A comparison of density, volume per atom and band gap among crystals that contain zinc

The table below lists the density, volume per atom and band gap of 10 crystals that contain zinc, calculated with PBEsol+D3(BJ) in SIESTA. The mean atomic mass depends only on the formula, so it is not a result of the calculations.

```
crystal     structure  density (g/cm³)  volume per atom (Å³)  band gap (eV)  mean atomic mass (u)
Mg5Zn3O8       I4/mmm             4.96                  9.33          2.207                 27.85
ZnCdS2O8         Amm2             4.51                 11.36          3.230                 30.83
ZnGeN2            R3m             6.03                 11.43          0.000                 41.51
Zn2SeS          P-4m2             4.84                 20.74          1.817                 60.45
Zn2SeS           Ima2             4.84                 20.75          1.749                 60.45
Zn2SeS          F-43m             4.83                 20.77          1.736                 60.45
CdZnS2            R3m             4.66                 21.56          1.524                 60.48
Zn2HgTe2Se       P3m1             6.65                 27.70          0.000                110.92
Mg3Zn3Te5S       P3m1             4.58                 28.39          1.428                 78.26
ZnCdTe2         P-4m2             5.91                 30.43          1.046                108.25
```

Crystals with a higher mean atomic mass tend to have a larger volume per atom as well, though not without exceptions. Compare Zn2HgTe2Se and Mg3Zn3Te5S. The mean atomic mass of Zn2HgTe2Se (110.92 u) is higher than that of Mg3Zn3Te5S (78.26 u), but the volume per atom of Zn2HgTe2Se (27.70 Å³) is smaller than that of Mg3Zn3Te5S (28.39 Å³). Among the crystals that contain tellurium, 3 in number, the mean volume per atom is 28.84 Å³, against 16.56 Å³ among the others.

Whether all of these crystals can be made is not something calculations of this kind can answer. Some of them exist only on paper.